**A survey of minimum direct gap, effective hole mass and effective electron mass in crystals of three elements**

Using VASP 6.6.1 with vdW-DF-cx, the minimum direct gap, effective hole mass and effective electron mass were calculated for 6 crystals of three elements, and the results are gathered in the table. All calculations start from structures that had already been relaxed with r2SCAN.

```
crystal          minimum direct gap (eV)  hole mass (mₑ)  electron mass (mₑ)
AlGa5As6 (Cm)                        0.6            0.11               0.043
Zn4HgTe5 (I-4)                       0.7            0.13               0.055
Zn2TeSe (I-42d)                      1.1            0.22               0.083
Mg4HgTe5 (I-4)                       1.7            0.35               0.167
Y2CdS4 (spinel)                      1.1            0.50               0.225
ZnBeS2 (I-42d)                       3.1            0.59               0.396
```

Broadly, crystals with a larger minimum direct gap also tend to have a larger effective electron mass. Mg4HgTe5 does not fit this tendency: its minimum direct gap is larger than that of Y2CdS4 (1.7 eV against 1.1 eV), yet its effective electron mass is smaller (0.167 mₑ against 0.225 mₑ). The minimum direct gap spans from 0.6 eV for AlGa5As6 up to 3.1 eV for ZnBeS2.